I calculated the band gap, mean nearest-neighbour distance and density of 19 crystals that contain aluminium with r2SCAN in VASP 6.6.1, and the table below lists the results. The mean atomic mass is not a result of the calculations. It follows directly from the formula.

| crystal | mean atomic mass (u) | band gap (eV) | mean nearest-neighbour distance (Å) | density (g/cm³) |
|---|---|---|---|---|
| Al2B3P2N3 (Cm) | 19.0 | 1.10 | 1.714 | 3.13 |
| AlO (Immm) | 21.5 | 2.22 | 1.887 | 2.85 |
| TiAl6Ni (C2/m) | 33.6 | 0.00 | 2.616 | 3.77 |
| NbAlN2 (R-3m) | 37.0 | 0.00 | 2.070 | 6.48 |
| Al2Ga2InN5 (Cm) | 37.8 | 2.11 | 1.921 | 5.36 |
| AlCuS2 (P6_3/mmc) | 38.7 | 1.75 | 2.202 | 3.48 |
| Al2CdS4 (I-4) | 42.1 | 3.38 | 2.297 | 3.08 |
| Y2Sc4AlIn3N10 (C2) | 43.5 | 1.64 | 2.220 | 5.93 |
| AlCu (P4/mmm) | 45.3 | 0.00 | 2.564 | 5.81 |
| Al3Rh (Cu3Au type) | 46.0 | 0.00 | 2.717 | 5.38 |
| AlGaIn2N4 (Ama2) | 47.8 | 1.22 | 1.956 | 6.05 |
| LiAlSn (half-Heusler) | 50.9 | 0.33 | 2.772 | 3.86 |
| Al2NiCuRu2 (P4mm) | 63.1 | 0.00 | 2.526 | 8.32 |
| Al3GaInAs5 (Pm) | 64.0 | 1.25 | 2.466 | 4.45 |
| Al2GaSb2P (I-4m2) | 66.4 | 0.71 | 2.535 | 4.24 |
| Sr3AlAs3 (Cmce) | 73.5 | 1.31 | 2.772 | 4.23 |
| Ti2AlW (P4_2/mmc) | 76.6 | 0.00 | 2.559 | 7.96 |
| NbAlRu2 (P4/mmm) | 80.5 | 0.00 | 2.662 | 9.10 |
| AlGa5Sb6 (C222) | 92.2 | 0.60 | 2.658 | 5.28 |

On the whole, the mean atomic mass is higher where the mean nearest-neighbour distance is larger. An exception I find is TiAl6Ni, whose mean nearest-neighbour distance (2.616 Å) is larger than that of AlGaIn2N4 (1.956 Å) while its mean atomic mass (33.6 u) is lower than that of AlGaIn2N4 (47.8 u). Al3Rh and Al2GaSb2P likewise break the pattern. Of the two, Al3Rh has the larger mean nearest-neighbour distance, 2.717 Å against 2.535 Å for Al2GaSb2P. Even so, the mean atomic mass I obtained for Al3Rh, 46.0 u, is lower than the 66.4 u of Al2GaSb2P. AlCu and Ti2AlW are almost equal in mean nearest-neighbour distance, at 2.564 Å and 2.559 Å. Their mean atomic masses, 45.3 u and 76.6 u, are not.